Nitrogen vacancies: calculated outward shift of the neighbours, defect formation energy, maximum shift of a host atom and density of states near the Fermi level

For 9 nitrogen vacancies, the outward shift of the neighbours, defect formation energy, maximum shift of a host atom and density of states near the Fermi level given in the table were obtained from r2SCAN calculations performed with the unnamed plane-wave code.

| crystal | crystal structure | defect | mean outward shift of neighbours (Å) | defect formation energy (eV) | max. shift of a host atom (Å) | DOS within 0.4 eV of the Fermi level (states/eV per atom) |
|---|---|---|---|---|---|---|
| TaNb3N4 | Imm2 | N vacancy (next to 5 Nb and 1 Ta), cell of 31 atoms | -0.01 | 3.296 | 0.026 | 0.282 |
| NbMoN2 | Pmm2 | N vacancy (next to 2 Mo and 4 Nb), cell of 31 atoms | 0.00 | 2.745 | 0.029 | 0.374 |
| ZrTa2Nb3N6 | Cm | N vacancy (next to 3 Nb and 3 Ta), cell of 35 atoms | -0.01 | 2.970 | 0.042 | 0.296 |
| Nb4WCN4 | P3m1 | N vacancy (site 3 of 4), cell of 39 atoms | 0.00 | 3.744 | 0.055 | 0.306 |
| HfTi7N4 | Amm2 | N vacancy (site 1 of 3), cell of 23 atoms | 0.03 | 4.601 | 0.058 | 0.564 |
| Zr3HfNb2N6 | P-6m2 | N vacancy (site 1 of 3), cell of 47 atoms | 0.02 | 3.636 | 0.060 | 0.338 |
| TaNbN2 | Amm2 | N vacancy, +3% biaxial strain in the (11-20) plane, cell of 31 atoms | 0.01 | 3.227 | 0.060 | 0.221 |
| ZrTiNbN3 | Imm2 | N vacancy (site 1 of 3), cell of 29 atoms | 0.03 | 2.822 | 0.062 | 0.401 |
| Zr3Ti4N7 | C2/m | N vacancy (site 4 of 4), cell of 41 atoms | 0.04 | 3.342 | 0.086 | 0.411 |

The highest density of states near the Fermi level in the table is found for the N vacancy in HfTi7N4, at 0.564 states/eV per atom, and the lowest for the N vacancy in TaNbN2, at 0.221 states/eV per atom. The outward shift of the neighbours and the density of states near the Fermi level tend to increase together, so that crystals whose outward shift of the neighbours is larger mostly show a higher density of states near the Fermi level. For the N vacancy in TaNbN2 and the N vacancy in ZrTa2Nb3N6 the tendency does not hold. With 0.01 Å, the outward shift of the neighbours of the N vacancy in TaNbN2 is larger than the -0.01 Å of the N vacancy in ZrTa2Nb3N6, yet its density of states near the Fermi level, 0.221 states/eV per atom, is lower than 0.296 states/eV per atom. A mean density of states near the Fermi level of 0.459 states/eV per atom is found for the 3 crystals that contain titanium, against 0.303 states/eV per atom for the remaining crystals.

We treat the defects as neutral and give their energies for the exchange of atoms with the pure elements.